Here are 8 crystals of space group Cmcm with their shear modulus, transverse speed of sound, longitudinal speed of sound and minimum optical phonon frequency. The values come from MACE-MPA-0+D3(BJ) calculations run in MACE.

```
crystal	shear modulus (GPa)	transverse speed of sound (km/s)	longitudinal speed of sound (km/s)	min. optical phonon at Γ (cm⁻¹)
CsAgO	7.0	1.21	2.631	23.27
LiAgS	13.2	1.69	3.200	36.26
SrAgPO4	22.1	2.14	4.872	36.28
CuAgSe	16.4	1.51	3.018	37.78
CaAgPO4	39.3	2.98	5.807	43.97
CdAgPO4	30.2	2.27	4.977	46.46
SiPbO3	72.5	2.96	5.152	46.66
MgAgPO4	37.8	2.82	5.865	62.54
```

The shear modulus runs from 7.0 GPa for CsAgO up to 72.5 GPa for SiPbO3. Shear modulus and transverse speed of sound tend to move together here. The crystals with a higher shear modulus mostly show a higher transverse speed of sound. This does not hold for CuAgSe and LiAgS, though: the shear modulus of CuAgSe is higher (16.4 GPa compared with 13.2 GPa), yet its transverse speed of sound is lower than that of LiAgS (1.51 km/s compared with 1.69 km/s). MgAgPO4 37.8 GPa, CaAgPO4 39.3 GPa, SrAgPO4 22.1 GPa: a step down the group each time, but no steady rise or fall in the shear modulus.